This table covers 6 sheets that contain tellurium. For each, the in-plane Young's modulus and work function were computed with PBE. CP2K 2026.2 was used.

```json
[
  {"crystal": "In2Te3", "in-plane Young's modulus (N/m)": 52.3, "work function (eV)": 5.0},
  {"crystal": "NbTeSe", "in-plane Young's modulus (N/m)": 69.1, "work function (eV)": 4.6},
  {"crystal": "WTeSe", "in-plane Young's modulus (N/m)": 99.8, "work function (eV)": 4.6},
  {"crystal": "TaTe2", "in-plane Young's modulus (N/m)": 58.3, "work function (eV)": 4.3},
  {"crystal": "Ta2SiTe2", "in-plane Young's modulus (N/m)": 121.1, "work function (eV)": 3.9},
  {"crystal": "ReTe2", "in-plane Young's modulus (N/m)": 8.1, "work function (eV)": 3.7}
]
```

At the top of the range in work function stands In2Te3, with 5.0 eV. At the bottom stands ReTe2, with 3.7 eV. A clear link between work function and in-plane Young's modulus is not seen here.